Band gap, volume per atom and density of crystals of three elements

The following table gives the band gap, volume per atom and density of 15 crystals of three elements, as calculated with r2SCAN+D3(BJ) in GPAW 26.7.0. The mean atomic mass given in the table was not a result of the calculations but followed directly from the chemical formula.

```
crystal,structure,band gap (eV),volume per atom (Å³),density (g/cm³),mean atomic mass (u)
AlPTe4,I222,0.0,33.893,4.64,95
Mg3I5Cl,P31m,4.3,32.883,4.17,83
Hg2ICl,I4mm,2.0,31.754,7.37,141
Na3LiBr4,P-43m,5.0,31.555,2.60,49
GaInSb2,P3m1,0.0,31.277,5.68,107
Cd2TeSe,R3m,0.7,31.273,5.73,108
ZnCd2Se3,P3m1,1.1,26.195,5.57,88
Ti2Te5Se,Pm,0.0,25.773,6.55,102
ZnHgSe2,P6_3mc,0.3,25.514,6.90,106
Ga2SeS,P3m1,1.7,23.006,4.52,63
Al2AsP,P-4m2,1.6,21.458,3.09,40
Zn4TeS3,P3m1,0.8,21.191,4.75,61
NaHF2,R-3m,7.9,11.485,2.24,15
AlB5N6,P-62m,4.4,9.421,2.42,14
SiCN2,Pmn2_1,2.0,8.889,3.18,17
```

A tendency was apparent for the mean atomic mass to be higher in crystals whose density was higher. A comparison of Ti2Te5Se and GaInSb2 gave a contrary result: Ti2Te5Se had a higher density (6.55 g/cm³, against 5.68 g/cm³ for GaInSb2), but its mean atomic mass was lower (102 u, against 107 u).

GaInSb2 was less dense than Ti2Te5Se even though its atoms were heavier. The explanation was the volume per atom, which was 31.277 Å³ for GaInSb2 compared with 25.773 Å³ for Ti2Te5Se. For the rest of the table the mean density was 4.01 g/cm³, whereas for the 5 crystals that contain selenium it was 5.85 g/cm³. The highest density in the table was found for Hg2ICl (7.37 g/cm³), the lowest for NaHF2 (2.24 g/cm³).